For 12 crystals that contain tellurium we computed the volume per atom and net spin moment per atom with rev-vdW-DF2 in VASP, and the results are collected in the table. Unlike the other columns, the mean atomic mass needs no calculation. It follows from the formula.

```
crystal    structure  volume per atom (Å³)  mean atomic mass (u)  net moment per atom (μB)
NbCrTe4         P2/m                  26.1                   109                     0.388
Cr2TeBr2O       Pmm2                  23.9                    68                     1.064
Mn2TeSeS2       P2/m                  19.9                    63                     0.893
Zr2HfVTe8       P3m1                  28.4                   119                     0.109
FeTe       NiAs type                  18.0                    92                     0.819
VReTe2S2       P-6m2                  21.3                    93                     0.146
NbVTe2Se2      P-6m2                  23.4                    93                     0.153
TiCrTe4         C2/m                  26.0                   102                     0.423
Cr2TeCl2O       Pmm2                  22.3                    53                     1.091
CrGeTe3          R-3                  27.8                   101                     0.600
VCrTe2Se2      P-6m2                  21.7                    86                     0.167
V2WMoTe8        P3m1                  25.2                   117                     0.144
```

In the net spin moment per atom column the two ends are Cr2TeCl2O and Zr2HfVTe8: Cr2TeCl2O has the largest net spin moment per atom with 1.091 μB, and Zr2HfVTe8 the smallest net spin moment per atom with 0.109 μB. The net spin moment per atom and the mean atomic mass broadly run against each other here. Where the net spin moment per atom is larger, the mean atomic mass is mostly lower.

An example that breaks the trend is NbCrTe4, which has a larger net spin moment per atom than VReTe2S2 (0.388 μB and 0.146 μB) but a mean atomic mass that is higher (109 u and 93 u). For the 5 crystals that contain vanadium, the net spin moment per atom averages 0.144 μB, compared with 0.754 μB for all the others.